# Calculated elastic constant C12, elastic constant C44 and lattice parameter a for crystals of the WC type

Let's look at 10 crystals of the WC type. We use MACE with MACE-MPA-0 to calculate their elastic constant C12, elastic constant C44 and lattice parameter a, and the table sums them up.

```
crystal  C12 (GPa)  C44 (GPa)  a (Å)
CoCu         175.1      46.97  2.500
CuRh         166.8      58.46  2.672
NiPd         137.4      56.54  2.697
TiCu         153.9      23.05  2.703
CoPt         191.2      77.92  2.720
NbC          271.8      48.59  3.056
HfFe         135.2      41.02  3.116
ZrS          134.1     124.35  3.436
TmSc          27.6      29.89  3.437
CaEu          13.5       7.52  3.910
```

When the lattice parameter a goes up, the elastic constant C12 mostly goes down. One exception shows up with NbC and CuRh: NbC has the larger lattice parameter a (3.056 Å against 2.672 Å), and still its elastic constant C12 is higher, 271.8 GPa against 166.8 GPa. We get a mean lattice parameter a of 2.625 Å for the 3 crystals that contain copper and 3.196 Å for all the others. The lattice parameter a runs from 2.500 Å for CoCu up to 3.910 Å for CaEu.